**Volume per atom and net spin moment per atom of crystals of space group F-43m**

This table gives calculated volume per atom and net spin moment per atom for 18 crystals of space group F-43m. All values come from PBE calculations that we run in GPAW.

| crystal | volume per atom (Å³) | net moment per atom (μB) |
|---|---|---|
| YFeNi4Se8 | 20.7 | 0.053 |
| GaMo4Se8 | 20.9 | 0.072 |
| CoNiRh4S8 | 16.4 | 0.077 |
| TiTaNi4 | 12.8 | 0.107 |
| AlCoCuRh | 12.6 | 0.272 |
| TiCo4W | 12.2 | 0.284 |
| SrNbCrPbO6 | 12.6 | 0.300 |
| LaMnTlMoO6 | 12.8 | 0.346 |
| V4AlTe8 | 25.7 | 0.385 |
| MnZnBe4 | 9.6 | 0.451 |
| CaTaFePbO6 | 12.9 | 0.499 |
| LiMn4CuS8 | 16.8 | 0.715 |
| CoCuRePb | 15.3 | 0.718 |
| Ti2CoSi | 13.6 | 0.750 |
| MnInAgPd | 17.2 | 1.019 |
| MnNiRhPb | 15.7 | 1.087 |
| MnCoCuPb | 15.1 | 1.120 |
| SrZrFe4 | 16.1 | 1.150 |

We find no clear connection between the volume per atom and the net spin moment per atom of these crystals.